# Computed ionisation energy, electron affinity and band gap for films that contain phosphorus

The table that follows reports the ionisation energy, electron affinity and band gap of 8 films that contain phosphorus, each calculated with LDA in VASP. Before these calculations, the structures had been relaxed with r2SCAN.

| crystal | crystal structure | film | ionisation energy (eV) | electron affinity (eV) | band gap (eV) |
|---|---|---|---|---|---|
| Al2GaIn2P5(11-20) | R3m | 6.0 Å | 5.7 | 5.1 | 0.6 |
| HgP4(010) | P2_1/c | 13.0 Å | 5.1 | 4.7 | 0.4 |
| In3AsP2(010) | Imm2 | 12.6 Å | 5.2 | 4.5 | 0.7 |
| Al4GaAsP4(11-20) | R3m | 7.8 Å | 5.8 | 4.5 | 1.3 |
| B2PN(11-20) | R3m | 5.8 Å | 5.6 | 4.5 | 1.1 |
| Al2SbP(11-20) | P3m1 | 14.3 Å | 4.9 | 4.3 | 0.7 |
| Al4As3P(010) | Cm | 4.0 Å | 5.9 | 3.9 | 2.0 |
| Al4SbAsP2(11-20) | R3m | 4.1 Å | 5.8 | 3.9 | 1.9 |

The values of the ionisation energy span from 4.9 eV, found for Al2SbP(11-20), to 5.9 eV, found for Al4As3P(010). The ionisation energy and the band gap largely move together, so a higher ionisation energy mostly comes with a larger band gap. An exception is Al2GaIn2P5(11-20): its ionisation energy is higher than that of In3AsP2(010) (5.7 eV against 5.2 eV), yet its band gap is smaller (0.6 eV against 0.7 eV). Of the entries, 4 crystals contain arsenic, and their mean ionisation energy is 5.7 eV, whereas the remaining crystals average 5.3 eV.